### Volume per atom and basal-plane product of resistivity and mean free path of crystals that contain carbon

We ran r2SCAN calculations in the unnamed plane-wave code on 8 crystals that contain carbon, and what you see in the table are the resulting volume per atom and basal-plane product of resistivity and mean free path.

| crystal | structure | volume per atom (Å³) | basal-plane product of resistivity and mean free path (×10⁻¹⁶ Ω m²) |
|---|---|---|---|
| Zr2Hf2C | P4/mmm | 19.316 | 12.770 |
| Hf2InC | R3m | 17.614 | 16.131 |
| NbAlC | R3m | 12.611 | 18.450 |
| NbSiC2 | P3m1 | 12.247 | 12.203 |
| NbVC2 | R-3m | 10.113 | 8.618 |
| VWCN | R3m | 9.767 | 6.931 |
| Ti2VC3 | I4/mmm | 9.693 | 12.038 |
| Ti3CN2 | I4/mmm | 9.683 | 7.310 |

So volume per atom and basal-plane product of resistivity and mean free path tend to rise together, and a larger volume per atom generally means a larger basal-plane product of resistivity and mean free path. Against the trend, Zr2Hf2C has a larger volume per atom than NbAlC, 19.316 Å³ against 12.611 Å³, and a basal-plane product of resistivity and mean free path that is smaller, 12.770 ×10⁻¹⁶ Ω m² against 18.450 ×10⁻¹⁶ Ω m².